For this exercise I calculated the Fermi velocity and density of states near the Fermi level of 19 crystals of three elements with WC, running Elk 10.4.9, and collected the results in the table below. I took crystal structures that had already been relaxed with PBEsol. Only the mean atomic mass is not a calculated result here. The formula determines it.

```
crystal,structure,mean Fermi velocity (×10⁵ m/s),DOS within 0.2 eV of the Fermi level (states/eV per atom),mean atomic mass (u)
LiCdAg2,Heusler,11.8,0.300,84
TaNbC2,P4/mmm,8.7,0.332,74
Li2PdSb,F-43m,8.1,0.311,61
TaNbMo2,Heusler,8.1,0.587,116
AgAu2Sn,P-6m2,7.6,0.509,155
Hf2CO,R-3m,7.3,0.263,96
ZrTiN2,R-3m,6.9,0.388,42
Hf2BO,R-3m,6.5,0.306,96
AlCuRh,half-Heusler,5.7,0.452,64
NiTeSe,P3m1,5.5,0.482,88
NbMoN,P3m1,5.5,0.619,68
PtIrSi2,Pmm2,5.0,0.381,111
TiMoN,P3m1,4.9,0.400,53
B2SbN,P3m1,4.4,0.238,39
HfWN2,P-3m1,4.4,0.211,98
TaNbNi2,P4/mmm,3.9,0.969,98
FeSiAs,half-Heusler,3.7,0.717,53
BaAuAs,P-6m2,2.6,0.237,136
TiMoN2,P-6m2,2.1,0.347,43
```

In this table, Fermi velocity and density of states near the Fermi level are not related in any clear way. Among the 4 crystals that contain niobium, the density of states near the Fermi level averages 0.627 states/eV per atom. The remaining crystals average 0.369 states/eV per atom.